**Results for crystals of space group I4/mmm that contain ruthenium: volume per atom, density, density of states near the Fermi level and formation energy**

The table lists the volume per atom, density, density of states near the Fermi level and formation energy of 15 crystals of space group I4/mmm that contain ruthenium, which we calculate with PBE in VASP.

```
crystal,volume per atom (Å³),density (g/cm³),DOS within 0.2 eV of the Fermi level (states/eV per atom),formation energy (eV/atom)
Pt4Ru,15.23,19.2,1.25,-0.0120
BaRu2Bi2,26.57,9.5,0.40,-0.0737
TaAl2Ru,15.47,9.0,0.94,-0.1962
TaNbRu2,15.97,12.4,1.09,-0.2518
Ta3NbRu4,16.05,13.5,0.87,-0.2902
Nb2RuN3,10.69,8.5,0.51,-0.4575
CaRu2Ge2,18.46,7.0,0.47,-0.4893
Ti3Ru2,14.98,7.7,0.51,-0.6173
Al3Ru2,13.81,6.8,0.27,-0.6863
BaRu2P2,20.06,6.6,0.34,-0.9595
RuPb2O4,14.30,9.6,0.54,-0.9701
YRu2P2,15.73,7.5,0.38,-1.0403
Hf2RuN3,11.27,12.3,0.35,-1.0786
Zr3RuN4,11.68,7.7,0.40,-1.1789
Ca2RuO4,12.76,4.6,0.47,-2.1037
```

The density of states near the Fermi level is highest for Pt4Ru, at 1.25 states/eV per atom, and lowest for Al3Ru2, at 0.27 states/eV per atom. The density of states near the Fermi level tends to rise with the density: where the density is higher, the density of states near the Fermi level is mostly higher too. Hf2RuN3 and Ti3Ru2 go against this tendency: Hf2RuN3 has the higher density (12.3 g/cm³ against 7.7 g/cm³), yet its density of states near the Fermi level is lower, 0.35 states/eV per atom against 0.51 states/eV per atom. With almost equal density, 12.4 g/cm³ for TaNbRu2 and 12.3 g/cm³ for Hf2RuN3, the two crystals still differ clearly in density of states near the Fermi level (1.09 states/eV per atom and 0.35 states/eV per atom). For the remaining crystals the mean density of states near the Fermi level is 0.49 states/eV per atom, while for the 3 that contain tantalum it is 0.97 states/eV per atom.